The values of mean nearest-neighbour distance, minimum optical phonon frequency, formation energy and maximum zone-centre phonon frequency without LO shift below were calculated, not measured. They cover 13 crystals that contain hafnium and were obtained with PET-OMAD-S in UPET.

```
crystal            mean nearest-neighbour distance (Å)  min. optical phonon at Γ (cm⁻¹)  formation energy (eV/atom)  max. phonon at Γ, no LO shift (cm⁻¹)
HfGeN2 (P-6m2)                                  2.2576                           -132.5                       -0.55                                 563.4
Hf2NbVSi4 (Pmmm)                                2.6035                           -105.8                       -0.42                                 390.8
HfWSiGe (Pmmm)                                  2.6281                           -101.0                       -0.15                                 295.7
Hf2TiMoSi4 (Pmmm)                               2.5714                            -75.6                       -0.43                                 382.0
HfSi2SnC2 (Imm2)                                2.1075                            -58.0                       -0.01                                 851.1
Hf3TiS8 (I-42m)                                 2.4166                            -54.2                       -1.31                                 402.8
HfNb2Si3 (Cmmm)                                 2.5992                            -51.6                       -0.44                                 385.7
Hf3Ti3C4 (P3m1)                                 2.1534                            -35.7                       -0.74                                 639.1
HfCu2HgSeS3 (Cm)                                2.3384                             35.3                       -0.61                                 359.3
Hf3Pt4 (I4/mmm)                                 2.7291                             56.1                       -0.95                                 159.5
Hf3CN2 (P2/m)                                   2.2523                            108.8                       -1.69                                 641.4
Hf2NbCN2 (Imm2)                                 2.2204                            127.0                       -1.48                                 641.1
HfNbSiC (R3m)                                   2.3381                            131.1                       -0.67                                 627.3
```

HfSi2SnC2 has the highest formation energy in the table, at -0.01 eV/atom. Hf3CN2 has the lowest, at -1.69 eV/atom. As a tendency, a higher minimum optical phonon frequency goes with a lower formation energy. HfSi2SnC2 and HfGeN2 go against the tendency. The minimum optical phonon frequency is higher for HfSi2SnC2, at -58.0 cm⁻¹ against -132.5 cm⁻¹. Its formation energy is still higher, at -0.01 eV/atom against -0.55 eV/atom.

Some entries in the phonon table are negative. These are imaginary frequencies, listed with a minus sign. They show that the structure is unstable as given.